# Table: minimum direct gap, ionisation energy and electron affinity for films that contain aluminium

In this table you will find 6 films that contain aluminium. I computed their minimum direct gap, ionisation energy and electron affinity with PBE+D3, running CP2K. I should add that the structures themselves were relaxed earlier with PBEsol, not with the method used for these values.

<table>
<tr><th>crystal</th><th>crystal structure</th><th>film</th><th>minimum direct gap (eV)</th><th>ionisation energy (eV)</th><th>electron affinity (eV)</th></tr>
<tr><td>AlGaBi2(11-20)</td><td>P3m1</td><td>8.9 Å</td><td>0.806</td><td>4.428</td><td>3.8</td></tr>
<tr><td>GaAlN2(010)</td><td>Cm</td><td>4.7 Å</td><td>1.699</td><td>5.457</td><td>3.8</td></tr>
<tr><td>Al5GaN6(10-10)</td><td>P31m</td><td>4.7 Å</td><td>1.949</td><td>5.422</td><td>3.5</td></tr>
<tr><td>AlInAsP(11-20)</td><td>P3m1</td><td>4.1 Å</td><td>2.044</td><td>5.703</td><td>3.8</td></tr>
<tr><td>Al2GaN3(11-20)</td><td>P3m1</td><td>9.4 Å</td><td>2.277</td><td>5.635</td><td>3.4</td></tr>
<tr><td>Al2O3(0001)</td><td>R-3c</td><td>8.7 Å</td><td>4.991</td><td>6.851</td><td>1.9</td></tr>
</table>

If we sort the table by minimum direct gap, AlGaBi2(11-20) comes at one end with 0.806 eV and Al2O3(0001) at the other with 4.991 eV. Broadly, I see minimum direct gap and ionisation energy rising and falling together here, in the sense that a larger minimum direct gap tends to come with a higher ionisation energy. I would point to Al5GaN6(10-10) and GaAlN2(010) as a case that goes against this. Although Al5GaN6(10-10) has the larger minimum direct gap (1.949 eV, compared with 1.699 eV), its ionisation energy (5.422 eV) is lower than that of GaAlN2(010) (5.457 eV).